The table below lists the ionisation energy and electron affinity of 10 films that contain arsenic, all calculated with PBEsol in the unnamed plane-wave code.

```
crystal             crystal structure    film  ionisation energy (eV)  electron affinity (eV)
BaMg2As2(11-20)                 P-3m1   8.9 Å                   4.093                    2.85
RbPb2AsBr2(11-20)               P-6m2   4.3 Å                   4.380                    3.03
AlGa4As5(11-20)                   R3m   4.0 Å                   5.310                    3.74
Ga3SbAsP(11-20)                  P3m1   4.1 Å                   5.203                    3.75
Al3Ga2SbAs4(11-20)                R3m   4.1 Å                   5.372                    3.77
AlGa2In3As3P3(010)                 Cm  12.2 Å                   5.043                    4.08
InAs(10-10)                  wurtzite   7.4 Å                   4.930                    4.12
Ga2BSbAs2(11-20)                 P3m1   7.8 Å                   4.885                    4.26
In4As2PN(11-20)                   R3m   6.1 Å                   5.015                    4.47
KAg2AsO4(100)                   I-42m  14.7 Å                   5.172                    4.81
```

In this set of crystals, knowing the electron affinity tells us little about the ionisation energy. The electron affinity ranges from 2.85 eV for BaMg2As2(11-20) up to 4.81 eV for KAg2AsO4(100).